**Computed band gap and electron affinity for a set of films with (100) faces**

The table lists 7 films with (100) faces with their band gap and electron affinity, calculated with LAK in VASP 6.6.1. Geometries: relaxed earlier with PBE.

| crystal | crystal structure | film | band gap (eV) | electron affinity (eV) |
|---|---|---|---|---|
| ZrO2(100) | P4_2/nmc | 9.1 Å | 3.383 | 2.01 |
| MgGeN2(100) | Pna2_1 | 13.9 Å | 1.752 | 3.31 |
| Y2Si3N4O3(100) | P-42_1m | 3.8 Å | 3.005 | 2.27 |
| MgSiO3(100) | C2/m | 18.8 Å | 5.261 | 2.87 |
| AlGa2As3(100) | I-4m2 | 6.1 Å | 0.759 | 4.66 |
| SiO2(100) | P4_32_12 | 5.1 Å | 6.341 | 2.66 |
| Pb6SeS5(100) | C2/m | 19.2 Å | 0.845 | 3.72 |

Band gap: maximum for SiO2(100) (6.341 eV), minimum for AlGa2As3(100) (0.759 eV). A larger band gap tends to go with a smaller electron affinity, though not in every case.

An exception is MgSiO3(100): its band gap is larger than that of Y2Si3N4O3(100) (5.261 eV against 3.005 eV), yet its electron affinity is larger (2.87 eV against 2.27 eV). The 4 crystals that contain oxygen have a mean band gap of 4.498 eV, the others one of 1.119 eV.